This entry gives densities of states near the Fermi level for 16 crystals that contain tantalum. The values come from PBE calculations in GPAW. Relaxation of the structures was done earlier, with PBEsol. Mean atomic mass comes from the formula alone, not from the calculations.

| crystal | structure | DOS within 0.2 eV of the Fermi level (states/eV per atom) | mean atomic mass (u) |
|---|---|---|---|
| Ta2AgSb3 | P-4m2 | 0.50 | 139.2 |
| Ta2N | P-31m | 0.33 | 125.3 |
| KTaSe3 | cubic perovskite | 0.41 | 91.4 |
| HfTaNi6 | P-6m2 | 0.46 | 88.9 |
| ScTaNb2Mn2 | Imm2 | 0.72 | 86.9 |
| TiTaSiGe | Pm | 0.54 | 82.4 |
| TaVC | P3m1 | 0.40 | 81.3 |
| TiTaNb2Co4 | Amm2 | 0.92 | 81.3 |
| TaSi2 | P6_422 | 0.34 | 79.0 |
| TaAlCo4 | F-43m | 1.23 | 73.9 |
| Ti2TaWSi4 | Pmm2 | 0.45 | 71.6 |
| TaNbMoC3 | Imm2 | 0.41 | 67.6 |
| TiTaVC2 | R3m | 0.41 | 60.8 |
| Ti3TaSi4 | Pm | 0.48 | 54.6 |
| TaSi3Ge2C2 | Cm | 0.25 | 54.3 |
| TiTaVC3 | I4mm | 0.44 | 52.6 |

The density of states near the Fermi level of TaAlCo4 is 1.23 states/eV per atom, the highest here. The density of states near the Fermi level of TaSi3Ge2C2 is 0.25 states/eV per atom, the lowest here. In this table, density of states near the Fermi level and mean atomic mass show no clear relation.